Calculations with LDA in GPAW 26.7.0 gave the formation energy and mean nearest-neighbour distance of 7 crystals of space group P4_2/mnm. These values are collected in the table.

```
crystal  formation energy (eV/atom)  mean nearest-neighbour distance (Å)
GaSb                        −0.0554                                 2.61
Ga3Ru                       −0.3934                                 2.42
AlAs                        −0.3956                                 2.42
AlP                         −0.5362                                 2.34
GaN                         −0.6494                                 1.93
MoO2                        −2.3238                                 1.93
VO2                         −2.6982                                 1.88
```

In mean nearest-neighbour distance, GaSb leads the table with 2.61 Å. VO2 comes last with 1.88 Å. The mean nearest-neighbour distance tends to follow the formation energy. It is mostly larger where the formation energy is higher.